This table contains mean nearest-neighbour distance, density and formation energy of 19 crystals that contain indium, computed at the PBE level with VASP. Unlike the other columns, the mean atomic mass follows from the formula alone.

| crystal | structure | mean nearest-neighbour distance (Å) | mean atomic mass (u) | density (g/cm³) | formation energy (eV/atom) |
|---|---|---|---|---|---|
| InAu2 | Amm2 | 2.88 | 169.6 | 13.946 | -0.0960 |
| In3Au5O4 | C2/m | 2.14 | 116.1 | 9.621 | -0.2019 |
| In2Au2SbAs2P | Pmm2 | 2.52 | 115.8 | 7.073 | 0.0331 |
| InPdSn | P3m1 | 2.77 | 113.3 | 8.521 | -0.2653 |
| In3Ag4Sn | Pmm2 | 2.88 | 111.8 | 8.403 | -0.0076 |
| InCu3PdBi | P-6m2 | 2.65 | 103.5 | 9.748 | 0.0708 |
| In7Cu4Sb | R3m | 2.76 | 98.3 | 7.373 | -0.0088 |
| In6SbAs2P3 | P31m | 2.63 | 87.8 | 5.018 | -0.1865 |
| Al2Ga2In4Sb3As5 | Cm | 2.58 | 87.0 | 4.991 | -0.2212 |
| In2NiCu2Pd | P-6m2 | 2.60 | 87.0 | 9.150 | -0.0988 |
| InPb2BiO6 | Fm-3m | 2.28 | 83.4 | 9.147 | -1.0168 |
| CsInCl2 | Cmcm | 3.17 | 79.7 | 3.491 | -1.3803 |
| AlInB4Sb6 | Cm | 2.38 | 76.3 | 5.524 | 0.4245 |
| Ga4In4As3P5 | Cm | 2.47 | 69.9 | 4.709 | -0.2845 |
| NaIn | C2/m | 3.19 | 68.9 | 4.092 | -0.0862 |
| AlIn2AsN4 | I-42m | 2.02 | 48.4 | 5.563 | 0.0267 |
| Mg10AlIn3 | Cm | 2.94 | 43.9 | 3.180 | -0.0561 |
| AlGa3InN5 | P1 | 1.96 | 42.1 | 5.689 | -0.5091 |
| Al2GaInPN3 | Pm | 1.98 | 38.9 | 4.127 | -0.4249 |

In general, the mean atomic mass is higher where the density is higher. Not all crystals follow this pattern. For AlGa3InN5, the density is 5.689 g/cm³ and thus higher than the 3.491 g/cm³ of CsInCl2, while the mean atomic mass of AlGa3InN5 (42.1 u) is lower than that of CsInCl2 (79.7 u).

That CsInCl2 is less dense than AlGa3InN5 despite heavier atoms is due to the room the atoms take up. Each occupies 37.886 Å³, compared with 12.288 Å³ in AlGa3InN5, and density is mean atomic mass over volume per atom. A mean density of 10.213 g/cm³ is found for the 3 crystals that contain gold. For the others, the mean is 6.170 g/cm³.